Computed values of surface energy and density of states near the Fermi level: films with (010) faces that contain nitrogen

This table contains calculated surface energy and density of states near the Fermi level for 8 films with (010) faces that contain nitrogen. Method: PBEsol. Program: GPAW.

```
crystal            crystal structure    film  surface energy (J/m²)  DOS within 0.2 eV of the Fermi level (states/eV per atom)
HfTiCrN3(010)                   Imm2   8.6 Å                   1.33                                                       0.32
ZrHfTiN3(010)                   Imm2   8.9 Å                   1.63                                                       0.46
ZrHfNbN3(010)                   Imm2   4.5 Å                   1.62                                                       0.45
Zr3Hf3SiC2N3(010)                 Cm  10.0 Å                   3.26                                                       0.37
Hf3C2N(010)                     Immm   9.1 Å                   1.85                                                       0.15
HfTi4N5(010)                    Immm   4.3 Å                   1.59                                                       0.58
ZrHf2TiN4(010)                  C2/m   6.3 Å                   3.01                                                       0.47
Zr2HfCN2(010)                   Imm2   9.1 Å                   1.68                                                       0.22
```

Across the table, the surface energy ranges from 1.33 J/m² for HfTiCrN3(010) to 3.26 J/m² for Zr3Hf3SiC2N3(010). No clear relation between surface energy and density of states near the Fermi level is seen in this table.